For 11 point defects in crystals that contain copper, the table reports the change in volume per atom, substitution energy and distance to the site's neighbours. All entries come from PBE calculations that we run in VASP 6.6.1.

| crystal | crystal structure | defect | change in volume (%) | substitution energy (eV) | mean distance to neighbours (Å) |
|---|---|---|---|---|---|
| Hf2Al3Cu | R-3m | Fe-doped, cell of 24 atoms | -1.3 | 0.7 | 2.554 |
| Hf2Cu | I4/mmm | Mn-doped, cell of 27 atoms | -1.5 | 1.2 | 2.977 |
| AlCuS2 | I-42d | Si-doped, cell of 32 atoms | 0.4 | 2.9 | 2.328 |
| Cu | fcc | Au-doped, cell of 27 atoms | 2.1 | 0.0 | 2.632 |
| AlGaCu2S4 | I-4 | Hg-doped, cell of 32 atoms | 2.2 | 2.9 | 2.529 |
| InCuO2 | R-3m | Sn-doped, cell of 28 atoms | 0.9 | 0.5 | 2.147 |
| AlCuRu | half-Heusler | Zn-doped, cell of 24 atoms | 0.0 | 0.9 | 2.450 |
| Al3NiCu | P3m1 | Ge-doped, cell of 30 atoms | 0.1 | 0.8 | 2.698 |
| Zr3Cu4Si2 | P-62m | As-doped, cell of 27 atoms | 0.4 | -0.2 | 2.532 |
| Cu3Ag3N2 | P-4m2 | Mg-doped, cell of 32 atoms | 0.1 | -1.1 | 2.050 |
| MgCu4Sn | F-43m | Li-doped, cell of 24 atoms | -0.7 | 0.0 | 2.951 |

The substitution energy separates Fe-doped Hf2Al3Cu (0.7 eV) from Hg-doped AlGaCu2S4 (2.9 eV), even though their distance to the site's neighbours nearly matches (2.554 Å and 2.529 Å). Across the table, the distance to the site's neighbours gives no clear indication of the substitution energy. For the 5 entries that contain aluminium, the average substitution energy comes to 1.6 eV, while the remaining entries average 0.1 eV. We consider only neutral defects, and their energies use the pure elements as reference for added or removed atoms.